## Calculated values: ionisation energy, electron affinity and band gap of films with (11-20) faces

For 16 films with (11-20) faces, the ionisation energy, electron affinity and band gap were computed with LDA using SIESTA, and the results are given in the table. The geometries come from an earlier relaxation with PBEsol.

| crystal | crystal structure | film | ionisation energy (eV) | electron affinity (eV) | band gap (eV) |
|---|---|---|---|---|---|
| InGaZnO4(11-20) | R3m | 6.6 Å | 6.612 | 4.961 | 1.7 |
| B2SbAs(11-20) | R3m | 8.9 Å | 5.111 | 4.798 | 0.3 |
| Al2AsP(11-20) | R3m | 9.9 Å | 5.495 | 4.718 | 0.8 |
| CdHgTeS(11-20) | R3m | 8.7 Å | 5.587 | 4.476 | 1.1 |
| ZnSiN2(11-20) | R-3m | 7.1 Å | 4.727 | 4.374 | 0.4 |
| GeSe(11-20) | R3m | 3.9 Å | 5.082 | 4.220 | 0.9 |
| AuGe2SbTe5(11-20) | P3m1 | 4.2 Å | 4.545 | 4.166 | 0.4 |
| SnPbSeS(11-20) | R3m | 6.3 Å | 4.434 | 4.112 | 0.3 |
| GeSn(11-20) | R-3m | 8.6 Å, H-capped | 4.558 | 4.112 | 0.4 |
| AlGa2N3(11-20) | P3m1 | 7.9 Å | 5.839 | 4.050 | 1.8 |
| Ga2AsP(11-20) | R3m | 3.9 Å | 5.456 | 3.784 | 1.7 |
| Zn4CdS5(11-20) | R3m | 5.8 Å | 6.375 | 3.731 | 2.6 |
| Li4CuAuSb2(11-20) | R3m | 11.3 Å | 3.666 | 3.429 | 0.2 |
| Si2Ge3Sn(11-20) | P3m1 | 4.1 Å, H-capped | 5.072 | 3.116 | 2.0 |
| HfSiC2(11-20) | R3m | 6.6 Å | 3.861 | 3.100 | 0.8 |
| CaAlAs(11-20) | P3m1 | 7.9 Å | 3.248 | 2.917 | 0.3 |

In most cases, a crystal with a higher ionisation energy than another also has the larger band gap of the two. Against this tendency, the band gap of B2SbAs(11-20) is smaller than that of HfSiC2(11-20), 0.3 eV as opposed to 0.8 eV, even though B2SbAs(11-20) has the higher ionisation energy of the two (5.111 eV as opposed to 3.861 eV). Al2AsP(11-20) likewise departs from the trend. Its ionisation energy (5.495 eV) is higher than that of Si2Ge3Sn(11-20) (5.072 eV), while its band gap, at 0.8 eV, is smaller than the 2.0 eV of Si2Ge3Sn(11-20). Among these crystals, Zn4CdS5(11-20) shows the largest band gap (2.6 eV), while Li4CuAuSb2(11-20) shows the smallest (0.2 eV). A mean band gap of 1.7 eV is found for the 3 crystals that contain gallium, against 0.8 eV for all others in the table. A similar ionisation energy, 5.111 eV for B2SbAs(11-20) and 5.072 eV for Si2Ge3Sn(11-20), does not imply a similar band gap here, since the values are 0.3 eV and 2.0 eV.